Computed Young's modulus, volume per atom and maximum zone-centre phonon frequency without LO shift of elemental crystals

12 elemental crystals, each with its Young's modulus, volume per atom and maximum zone-centre phonon frequency without LO shift. The numbers come from my PET-OMAD-S calculations in UPET 0.3.1.

```
crystal  structure  Young's modulus (GPa)  volume per atom (Å³)  max. phonon at Γ, no LO shift (cm⁻¹)
Li             hcp                  12.07                 20.25                                326.13
Sn         diamond                  48.25                 34.79                                183.34
Ba             hcp                  10.72                 58.33                                 67.82
Ge            Ia-3                  77.50                 20.86                                249.95
Te          P3_121                  63.72                 31.83                                129.45
C         P6_3/mmc                1066.80                  5.64                               1280.88
Pd        P6_3/mmc                  90.95                 14.57                                228.69
Al             hcp                  54.11                 16.29                                304.83
Cu            R-3m                 142.39                 11.33                                226.63
Si         diamond                 127.63                 20.05                                505.87
Pd             hcp                  97.03                 14.60                                225.04
Sn            Cmcm                  36.31                 37.63                                192.23
```

C has the highest Young's modulus in the table, 1066.80 GPa. Ba has the lowest, 10.72 GPa. A higher Young's modulus tends to go with a smaller volume per atom, though not in every case. One exception: Sn (diamond) has a higher Young's modulus than Li, 48.25 GPa against 12.07 GPa, but its volume per atom is larger, 34.79 Å³ against 20.25 Å³. I also find Ge and Al out of line. With 77.50 GPa for Ge and 54.11 GPa for Al, Ge has the higher Young's modulus. Its volume per atom, 20.86 Å³, is still larger than that of Al, 16.29 Å³.